# Maximum gap near the Fermi level and maximum atomic spin moment for a set of point defects in crystals that contain arsenic

Calculated values of maximum gap near the Fermi level and maximum atomic spin moment are reported here for 8 point defects in crystals that contain arsenic. All calculations used HSE06@PBE as implemented in GPAW. Structures used here come from an earlier relaxation with PBEsol.

| crystal | crystal structure | defect | max. gap near the Fermi level (eV) | max. spin moment of an atom (μB) |
|---|---|---|---|---|
| Al2In2AsP3 | Cm | As vacancy, +0.5% biaxial strain in the (001) plane, cell of 31 atoms | 1.256 | 0.10 |
| NaAs3H2O9 | P-1 | As vacancy (site 1 of 3), cell of 29 atoms | 3.010 | 0.61 |
| Al2AsPO8 | I-4 | Al vacancy, cell of 23 atoms | 3.028 | 0.45 |
| CsRbSiAs2 | Ima2 | Sn-doped, cell of 30 atoms | 0.788 | 0.16 |
| As2Se3 | – | As-on-Se antisite (site 1 of 2), sheet, cell of 30 atoms | 0.978 | 0.22 |
| NaLiAsPN4 | I-4 | O-doped, cell of 32 atoms | 2.426 | 0.21 |
| LiAsO3 | R-3 | F-doped, cell of 40 atoms | 2.926 | 0.24 |
| Li2NbAsO6 | R3 | Mo-doped, cell of 40 atoms | 2.906 | 0.63 |

Of all entries, Mo-doped Li2NbAsO6 shows the largest maximum atomic spin moment (0.63 μB) and the As vacancy in Al2In2AsP3 the smallest (0.10 μB). Maximum gap near the Fermi level and maximum atomic spin moment tend to move together here. Crystals with a larger maximum gap near the Fermi level mostly show a larger maximum atomic spin moment. The tendency does not hold for the Al vacancy in Al2AsPO8 compared with Mo-doped Li2NbAsO6. With maximum gap near the Fermi level values of 3.028 eV and 2.906 eV, their maximum atomic spin moments are 0.45 μB and 0.63 μB, so the maximum atomic spin moment of the Al vacancy in Al2AsPO8 is smaller.